Calculated mean nearest-neighbour distance and surface energy for films with (100) faces

For 9 films with (100) faces we calculated mean nearest-neighbour distance and surface energy with PET-OMat-S, using UPET 0.3.1, and collected the results in the table.

```
crystal        crystal structure    film  mean nearest-neighbour distance (Å)  surface energy (J/m²)
AgInTe2(100)             P-42_1m   3.7 Å                                2.731                    0.2
CoAuGe2(100)              Pmn2_1   7.3 Å                                2.377                    0.4
SrBiClO2(100)               Cmcm   5.7 Å                                2.387                    0.7
Mg3RuC4(100)                Immm   8.5 Å                                1.814                    1.1
YMnAl(100)                P4/nmm   8.4 Å                                2.603                    1.3
NiPdSi2(100)              Pmn2_1   8.5 Å                                2.314                    1.4
Zr2InCo2(100)             P4/mbm  10.6 Å                                2.620                    1.6
ZrAl3(100)                I4/mmm   8.0 Å                                2.824                    1.6
WP(100)                     Pnma  14.2 Å                                2.467                    2.1
```

The surface energy ranges from 0.2 J/m² for AgInTe2(100) up to 2.1 J/m² for WP(100). Sorting the crystals by surface energy leaves the mean nearest-neighbour distances without a clear trend.